# Crystals that contain oxygen: mean nearest-neighbour distance and band gap

The following table gives calculated values of mean nearest-neighbour distance and band gap for 12 crystals that contain oxygen. All values were obtained with PBEsol in Quantum ESPRESSO 7.5.

| crystal | mean nearest-neighbour distance (Å) | band gap (eV) |
|---|---|---|
| Zr3GeO8 (P-43m) | 1.96 | 4.1 |
| ZrHfTi2O8 (C2) | 1.93 | 2.6 |
| Ba2LiRuO6 (Fm-3m) | 2.10 | 0.0 |
| HgPdPb2O4 (P4/mmm) | 2.14 | 0.0 |
| TaW2O8 (Amm2) | 1.90 | 0.0 |
| Li2O (antifluorite) | 1.98 | 4.9 |
| Li2TaAgO4 (P-6m2) | 2.00 | 0.0 |
| SnSiO4 (P6_3) | 1.67 | 3.1 |
| LaSc2AlO6 (R3) | 2.00 | 4.4 |
| SrHfO3 (Imma) | 2.16 | 4.0 |
| AuO2 (Fd-3m) | 2.10 | 0.0 |
| K2Na2Br2O (I4/mmm) | 2.49 | 1.1 |

The mean nearest-neighbour distance ranges from 1.67 Å for SnSiO4 to 2.49 Å for K2Na2Br2O. The table offers no clear connection between the mean nearest-neighbour distance of a crystal and its band gap. With a mean nearest-neighbour distance of 2.14 Å, HgPdPb2O4 closely matches SrHfO3 (2.16 Å), but the band gap of HgPdPb2O4, 0.0 eV, is clearly distinct from the 4.0 eV of SrHfO3.